**Films that contain silicon: surface energy and work function**

We calculated the surface energy and work function of 15 films that contain silicon. The method was r2SCAN, and the program was GPAW.

| crystal | crystal structure | film | surface energy (J/m²) | work function (eV) |
|---|---|---|---|---|
| HfSi(100) | Pnma | 10.2 Å | 2.6 | 2.7 |
| W2MoSi6(100) | C2/m | 11.7 Å | 2.6 | 4.5 |
| HfPdSi(001) | Pnma | 15.1 Å | 2.5 | 3.8 |
| NbSi2(0001) | P6_222 | 10.9 Å | 2.4 | 4.1 |
| TaSiAs(100) | P4/nmm | 5.2 Å | 2.1 | 4.8 |
| MoSi2(0001) | P6_222 | 6.6 Å | 2.1 | 4.1 |
| NiSi(001) | Pnma | 5.5 Å | 2.0 | 4.3 |
| CoPtSiGe(010) | Pmc2_1 | 18.1 Å | 1.9 | 4.6 |
| CoNiSi2(100) | P2_1 | 13.2 Å | 1.9 | 5.0 |
| HfPtSi2(010) | Pmn2_1 | 17.1 Å | 1.9 | 3.8 |
| TiSiGe(010) | Fdd2 | 10.8 Å | 1.8 | 4.0 |
| TiIrSi2(010) | Pmc2_1 | 4.6 Å | 1.5 | 4.9 |
| IrSi(001) | P2_13 | 7.1 Å | 1.4 | 4.7 |
| CaSi2(11-20) | R-3m | 7.6 Å | 1.2 | 3.6 |
| SrSi2(001) | P4_332 | 8.2 Å | 0.9 | 3.6 |

- Of all crystals listed, CoNiSi2(100) has the largest work function (5.0 eV). HfSi(100) has the smallest work function (2.7 eV).
- No clear trend links the surface energy to the work function here.
- The mean work function is 3.4 eV for the 3 crystals that contain hafnium. It is 4.3 eV for all other crystals listed.